Calculated band gaps for 9 crystals with the wurtzite structure (PBE, GPAW). All crystal structures had first been relaxed with PBEsol. Unlike the other columns, the mean atomic mass follows from the formula alone.

```json
[
  {"crystal": "LiI", "mean atomic mass (u)": 66.92, "band gap (eV)": 4.47},
  {"crystal": "BeSe", "mean atomic mass (u)": 43.99, "band gap (eV)": 4.21},
  {"crystal": "BeTe", "mean atomic mass (u)": 68.31, "band gap (eV)": 2.97},
  {"crystal": "SnS", "mean atomic mass (u)": 75.38, "band gap (eV)": 0.74},
  {"crystal": "SiSn", "mean atomic mass (u)": 73.40, "band gap (eV)": 0.20},
  {"crystal": "InAs", "mean atomic mass (u)": 94.87, "band gap (eV)": 0.00},
  {"crystal": "VN", "mean atomic mass (u)": 32.47, "band gap (eV)": 0.00},
  {"crystal": "CuO", "mean atomic mass (u)": 39.77, "band gap (eV)": 0.00},
  {"crystal": "TaN", "mean atomic mass (u)": 97.48, "band gap (eV)": 0.00}
]
```

Sorting by mean atomic mass does not put the band gap in any recognisable order.